The table lists the density and formation energy of 7 crystals of space group Cmcm, calculated with SCAN in VASP.

| crystal | density (g/cm³) | formation energy (eV/atom) |
|---|---|---|
| InI | 5.28 | −0.64 |
| TlCl | 6.56 | −1.12 |
| HfSi2 | 8.14 | −0.53 |
| CsLuCdS3 | 5.14 | −1.63 |
| NiB | 7.36 | −0.25 |
| CsLuCdSe3 | 5.88 | −1.50 |
| NiC | 7.28 | 0.60 |

A higher formation energy generally goes with a higher density. Compare NiC with HfSi2: the formation energy is 0.60 eV/atom and −0.53 eV/atom, so NiC has the higher formation energy. The density of NiC (7.28 g/cm³) is nevertheless lower than that of HfSi2 (8.14 g/cm³). Highest value of density: HfSi2, 8.14 g/cm³. Lowest value: CsLuCdS3, 5.14 g/cm³.